# The Fermi velocity and density of states near the Fermi level of selected crystals of two elements, as calculated

For 12 crystals of two elements, we report the Fermi velocity and density of states near the Fermi level as obtained from calculations with LDA, run in GPAW. The geometries come from an earlier relaxation with rev-vdW-DF2 and were kept as they were for the present calculations. Unlike the other columns, the mean atomic mass is not calculated in these runs. It is derived from the formula alone.

```
crystal  structure  mean Fermi velocity (×10⁵ m/s)  mean atomic mass (u)  DOS within 0.2 eV of the Fermi level (states/eV per atom)
GaSb        P4/nmm                           8.563                    96                                                       0.49
PtTe          R-3m                           7.692                   161                                                       0.49
WP2         I4/mmm                           6.637                    82                                                       0.58
WAs2        I4/mmm                           5.158                   111                                                       0.70
WGe2        I4/mmm                           4.655                   110                                                       0.30
PtSe2    CdI2 type                           4.232                   118                                                       0.26
NiSe     NiAs type                           4.041                    69                                                       0.65
NiSe      wurtzite                           3.733                    69                                                       1.10
GeSe2    CdI2 type                           3.390                    77                                                       0.34
NiSe        P4/nmm                           3.023                    69                                                       1.13
NiO         P4/nmm                           2.044                    37                                                       0.87
CuBr2    CdI2 type                           1.747                    74                                                       1.26
```

A higher Fermi velocity mostly goes together with a higher mean atomic mass in this set, with some exceptions. An example that runs the other way is GaSb, whose Fermi velocity of 8.563 ×10⁵ m/s is higher than the 4.232 ×10⁵ m/s of PtSe2, while its mean atomic mass, 96 u, is lower than the 118 u found for PtSe2. The Fermi velocity ranges from 1.747 ×10⁵ m/s for CuBr2 up to 8.563 ×10⁵ m/s for GaSb.